# Crystals of space group F-43m: minimum direct gaps

Below are 7 crystals of space group F-43m with their minimum direct gaps, calculated with r2SCAN using Quantum ESPRESSO. The geometries used here had been relaxed with PBE first. The mean atomic mass is not a calculated result. It follows from the formula.

| crystal | minimum direct gap (eV) | mean atomic mass (u) |
|---|---|---|
| KClO4 | 5.685 | 23 |
| RbClO4 | 5.738 | 31 |
| CsClO4 | 5.885 | 39 |
| SrLaTaZnO6 | 3.960 | 57 |
| RbSrLaWO6 | 2.658 | 59 |
| HfTiO4 | 4.480 | 48 |
| SrYTaZnO6 | 3.410 | 52 |

Of all entries, CsClO4 has the largest minimum direct gap (5.885 eV) and RbSrLaWO6 the smallest minimum direct gap (2.658 eV). Ordering the crystals by rising minimum direct gap puts them roughly in order of falling mean atomic mass. The tendency does not hold for CsClO4 and KClO4. With 5.885 eV, CsClO4 has a larger minimum direct gap than KClO4 (5.685 eV), while its mean atomic mass, 39 u, is higher than that of KClO4 (23 u). Swapping one element for the next one down its group raises the minimum direct gap each time: KClO4 5.685 eV, RbClO4 5.738 eV, CsClO4 5.885 eV. Averaged over the 3 crystals that contain chlorine, the minimum direct gap is 5.769 eV. For the others it is 3.627 eV.